Here are 18 crystals that contain niobium. We calculated their maximum zone-centre phonon frequency without LO shift and Young's modulus with PET-MAD-S 1.6, using UPET. The mean atomic mass isn't a calculated result. It follows straight from the formula.

```
crystal             mean atomic mass (u)  max. phonon at Γ, no LO shift (cm⁻¹)  Young's modulus (GPa)
TaNb2CN2 (P-6m2)                      68                                725.36                 473.69
TaNb3C4 (Pmm2)                        63                                641.27                 444.07
Hf2NbCN2 (Imm2)                       82                                610.86                 335.41
TaNbN (P4/nmm)                        96                                609.35                 304.27
NbVPC (P-6m2)                         47                                587.65                 352.72
HfNbSi4 (Amm2)                        64                                449.96                 218.46
TaNbSi4 (P2)                          64                                390.23                 326.72
NbAlRu2 (P4/mmm)                      81                                370.38                 285.18
TiTa2NbAl12 (Pmmm)                    52                                356.95                 232.08
TaNbAsP (Imm2)                        95                                356.02                 242.88
TaNbAl4 (P2)                          64                                353.93                  84.55
NbMoAs2 (P2_1/m)                      85                                275.69                 184.32
TaNb3Ru4 (Cmmm)                      108                                250.70                 176.86
NbMo2 (I4/mmm)                        95                                247.64                 202.08
NbMo3 (P4/mmm)                        95                                227.95                 200.51
Nb3Mo5 (C2/m)                         95                                213.68                 183.80
TaNb2Ru9 (P4/mmm)                    106                                213.35                 231.24
Nb2WMo (Cmm2)                        116                                204.68                 169.53
```

Which crystal has the highest Young's modulus? That's TaNb2CN2, at 473.69 GPa. The lowest belongs to TaNbAl4, at 84.55 GPa. Now compare the maximum zone-centre phonon frequency without LO shift with the Young's modulus. A higher maximum zone-centre phonon frequency without LO shift mostly comes with a higher Young's modulus. But look at TaNbAl4 and TaNb2Ru9. TaNbAl4 has the higher maximum zone-centre phonon frequency without LO shift, 353.93 cm⁻¹ against 213.35 cm⁻¹. Yet its Young's modulus is lower: 84.55 GPa against 231.24 GPa. Put HfNbSi4 and TaNbAsP side by side as well. Maximum zone-centre phonon frequency without LO shift: 449.96 cm⁻¹ for HfNbSi4, 356.02 cm⁻¹ for TaNbAsP. So HfNbSi4 is the one with the higher maximum zone-centre phonon frequency without LO shift. Young's modulus: 218.46 GPa for HfNbSi4, 242.88 GPa for TaNbAsP. Here the Young's modulus of HfNbSi4 is the lower one. The maximum zone-centre phonon frequency without LO shift of TaNbAsP is 356.02 cm⁻¹. For TaNbAl4 it's 353.93 cm⁻¹. Almost the same. But the Young's modulus is 242.88 GPa for one and 84.55 GPa for the other.